This exercise uses calculated data for 9 crystals of space group C2/m. The table gives Young's modulus and density, obtained with MACE-MPA-0+D3(BJ) in MACE.

| crystal | Young's modulus (GPa) | density (g/cm³) |
|---|---|---|
| Ba2Cu2O3 | 38.35 | 5.04 |
| K2LaAlTe4 | 42.28 | 4.68 |
| Mg2ZnCl6 | 44.23 | 2.79 |
| Ca2MgHg3O6 | 55.29 | 6.96 |
| GaInS2 | 57.77 | 4.17 |
| Zr3Se4S2 | 62.03 | 5.09 |
| Zr2Hf3S10 | 64.28 | 5.29 |
| ZrZnO3 | 152.81 | 4.99 |
| ZrTiZn2O6 | 172.95 | 4.79 |

Plotting the density against the Young's modulus would give a scattered picture. In this table the two show no clear connection.